The table below gives elastic constant C44, mean nearest-neighbour distance and maximum zone-centre phonon frequency without LO shift for 12 crystals of two elements. All values were obtained from MEAM calculations carried out in LAMMPS.

```
crystal             C44 (GPa)  mean nearest-neighbour distance (Å)  max. phonon at Γ, no LO shift (cm⁻¹)
AlN (wurtzite)           69.2                                1.893                                 802.8
Mn3Ni5 (Im-3m)          102.4                                2.462                                 315.9
AlCo (CsCl type)        139.3                                2.476                                 301.4
Ni8W (I4/mmm)           141.6                                2.500                                 299.4
CoCu (R-3m)              56.8                                2.516                                 230.8
Co3Pd (P-3m1)            75.9                                2.529                                 311.2
Co5Pd3 (P-6m2)           60.2                                2.534                                 294.6
TiNi3 (Cu3Au type)       99.0                                2.569                                 308.5
Al3Co (P4/mmm)           51.8                                2.584                                 336.7
Ni3Pd4 (R-3m)            52.2                                2.595                                 265.8
FePd (R-3m)              30.8                                2.661                                 172.1
NiPd5 (P-3m1)            45.9                                2.679                                 225.7
```

Crystals with a higher elastic constant C44 tend to have a smaller mean nearest-neighbour distance, although the trend is not strict. Ni8W runs against this trend. Its elastic constant C44 is higher than that of AlN (141.6 GPa against 69.2 GPa), yet its mean nearest-neighbour distance is larger (2.500 Å against 1.893 Å). One more departure from the trend concerns TiNi3 and CoCu, where the crystal with the higher elastic constant C44, TiNi3 at 99.0 GPa against 56.8 GPa, does not have the expected mean nearest-neighbour distance: its value of 2.569 Å is larger than the 2.516 Å found for CoCu. The elastic constant C44 ranges from 30.8 GPa for FePd to 141.6 GPa for Ni8W.